### Table of minimum direct gap, surface energy and mean nearest-neighbour distance for films that contain lanthanum

The table lists the minimum direct gap, surface energy and mean nearest-neighbour distance of 10 films that contain lanthanum, calculated with PBEsol in Quantum ESPRESSO.

| crystal | crystal structure | film | minimum direct gap (eV) | surface energy (J/m²) | mean nearest-neighbour distance (Å) |
|---|---|---|---|---|---|
| La2MgTiO6(11-20) | R-3 | 5.6 Å | 3.57 | 1.03 | 1.99 |
| LaTaN2O(110) | Fmmm | 8.4 Å | 1.13 | 1.34 | 2.06 |
| LaYV2O8(100) | I-4m2 | 10.9 Å | 3.04 | 0.49 | 1.81 |
| LaNbSi2O8(100) | I-4m2 | 6.9 Å | 2.71 | 0.48 | 1.73 |
| LaInO3(100) | Pnma | 5.9 Å | 2.28 | 1.03 | 2.14 |
| LaGaO3(100) | Pnma | 8.3 Å | 2.70 | 1.18 | 2.02 |
| Ba2LaSbO6(010) | C2/m | 12.1 Å | 2.21 | 1.22 | 2.16 |
| La2S2O(010) | Pnma | 8.1 Å | 2.24 | 0.94 | 2.49 |
| LaCl3(0001) | P6_3/m | 4.3 Å | 4.90 | 0.18 | 2.77 |
| La3YO6(11-20) | P3m1 | 3.8 Å | 2.85 | 0.96 | 2.20 |

Crystals with a higher surface energy mostly have a smaller minimum direct gap. La2MgTiO6(11-20) and LaNbSi2O8(100) run counter to this tendency. The surface energy of La2MgTiO6(11-20) (1.03 J/m²) exceeds that of LaNbSi2O8(100) (0.48 J/m²), whereas the minimum direct gap of La2MgTiO6(11-20) (3.57 eV) is larger than that of LaNbSi2O8(100) (2.71 eV). LaCl3(0001) has the largest minimum direct gap in the table, 4.90 eV, and LaTaN2O(110) has the smallest minimum direct gap, 1.13 eV.